VASP calculations with PBEsol gave the mean nearest-neighbour distance and ionisation energy of the 7 films that contain tin in the table.

| crystal | crystal structure | film | mean nearest-neighbour distance (Å) | ionisation energy (eV) |
|---|---|---|---|---|
| ZnSnO3(0001) | R-3 | 14.0 Å | 1.996 | 6.9 |
| SnO2(110) | rutile | 10.1 Å | 2.029 | 7.3 |
| Mg3ZnSn2O6(100) | – | 13 Å, Sn at the surface | 2.087 | 5.0 |
| Cd2SnO4(010) | – | 10 Å, Cd at the surface | 2.102 | 5.9 |
| CdSnTeSe(11-20) | R3m | 4.3 Å | 2.668 | 5.1 |
| SnPbTeSe(11-20) | R3m | 4.4 Å | 2.809 | 4.7 |
| Sn3Te2Se(11-20) | P-3m1 | 8.7 Å | 2.867 | 4.5 |

Sn3Te2Se(11-20) has the largest mean nearest-neighbour distance in the table (2.867 Å), and ZnSnO3(0001) has the smallest mean nearest-neighbour distance (1.996 Å). Sorting by ionisation energy roughly reverses the order by mean nearest-neighbour distance, with smaller mean nearest-neighbour distances mostly among crystals of higher ionisation energy. Not every pair fits. Although the ionisation energy of SnO2(110) is higher than that of ZnSnO3(0001) (7.3 eV, 6.9 eV), its mean nearest-neighbour distance, 2.029 Å, is larger than the 1.996 Å of ZnSnO3(0001).